### Project table of point defects in crystals that contain aluminium with outward shift of the neighbours and maximum shift of a host atom

This table holds the outward shift of the neighbours and maximum shift of a host atom for 8 point defects in crystals that contain aluminium. None of it is measured: the numbers were computed with PBEsol, using Quantum ESPRESSO.

```
crystal    crystal structure                                                                                               defect  mean outward shift of neighbours (Å)  max. shift of a host atom (Å)
AlRu                  P4/mmm                         Ru-on-Al antisite, −2.4% biaxial strain in the (001) plane, cell of 32 atoms                                 0.001                           0.02
Al3As2P                 P3m1  P-on-Al antisite (next to 3 As and 1 P), +1.2% biaxial strain in the (0001) plane, cell of 24 atoms                                 0.007                           0.09
ScAl2N3                 Immm                                                                  Sc-on-Al antisite, cell of 30 atoms                                 0.073                           0.09
Al4RhRu3               Im-3m                                                                  Al-on-Rh antisite, cell of 32 atoms                                 0.095                           0.09
InAlN2                  R-3m                                                                  In-on-Al antisite, cell of 28 atoms                                 0.123                           0.12
Al3InO6                   R3                                                    In-on-Al antisite (site 2 of 3), cell of 40 atoms                                 0.149                           0.21
Al2AsP                   R3m                         Al-on-P antisite, +4.5% biaxial strain in the (0001) plane, cell of 28 atoms                                 0.158                           0.24
ScAlIn2O6                 R3                                                                  In-on-Al antisite, cell of 40 atoms                                 0.166                           0.20
```

Where the outward shift of the neighbours is larger, the maximum shift of a host atom is usually larger too. Take the In-on-Al antisite in ScAlIn2O6 (outward shift of the neighbours 0.166 Å, maximum shift of a host atom 0.20 Å) and the In-on-Al antisite in Al3InO6 (outward shift of the neighbours 0.149 Å, maximum shift of a host atom 0.21 Å). The first has the larger outward shift of the neighbours, but its maximum shift of a host atom is smaller, which goes against the trend.